This table holds calculated Fermi velocity and longitudinal speed of sound for 6 crystals that contain titanium, obtained with r2SCAN in VASP 6.6.1.

| crystal | structure | mean Fermi velocity (×10⁵ m/s) | longitudinal speed of sound (km/s) |
|---|---|---|---|
| TiIn | P4/mmm | 4.02 | 5.155 |
| TiCu | CsCl type | 3.98 | 5.613 |
| TiGa | P4/mmm | 4.71 | 6.073 |
| TiAl | P4/mmm | 4.10 | 7.643 |
| TiN | P6_3/mmc | 4.98 | 9.079 |
| TiAlN2 | P4/mmm | 6.56 | 10.700 |

For longitudinal speed of sound, the extremes were TiAlN2 at 10.700 km/s and TiIn at 5.155 km/s. Crystals with a higher longitudinal speed of sound mostly had a higher Fermi velocity as well. One exception was TiCu: its longitudinal speed of sound was higher than that of TiIn (5.613 km/s against 5.155 km/s), yet its Fermi velocity was lower (3.98 ×10⁵ m/s against 4.02 ×10⁵ m/s).